## Calculated effective electron mass and band gap for crystals of space group Fm-3m

This memo reports effective electron mass and band gap for 8 crystals of space group Fm-3m. All values come from LDA calculations in GPAW 26.7.0. A prior PBEsol relaxation fixes the structures used here.

| crystal | electron mass (mₑ) | band gap (eV) |
|---|---|---|
| Na6CdBr8 | 0.36 | 3.2 |
| Ba2MgWO6 | 1.04 | 2.8 |
| NaLiTa2O6 | 0.39 | 2.2 |
| Ba2MgTeO6 | 0.34 | 2.0 |
| Cs2AgBiCl6 | 0.36 | 1.5 |
| Cs2AgSbCl6 | 0.34 | 1.1 |
| Cs2AgAsCl6 | 0.33 | 1.0 |
| Cs2AgPCl6 | 0.31 | 0.6 |

Ba2MgWO6 has the largest effective electron mass in the table, at 1.04 mₑ, and Cs2AgPCl6 the smallest, at 0.31 mₑ. The band gap and the effective electron mass mostly increase together across the table. The trend fails for Na6CdBr8 against NaLiTa2O6: Na6CdBr8 leads in band gap (3.2 eV against 2.2 eV), but its effective electron mass is smaller (0.36 mₑ against 0.39 mₑ). Down the group, the effective electron mass grows steadily: Cs2AgPCl6 0.31 mₑ, Cs2AgAsCl6 0.33 mₑ, Cs2AgSbCl6 0.34 mₑ, Cs2AgBiCl6 0.36 mₑ.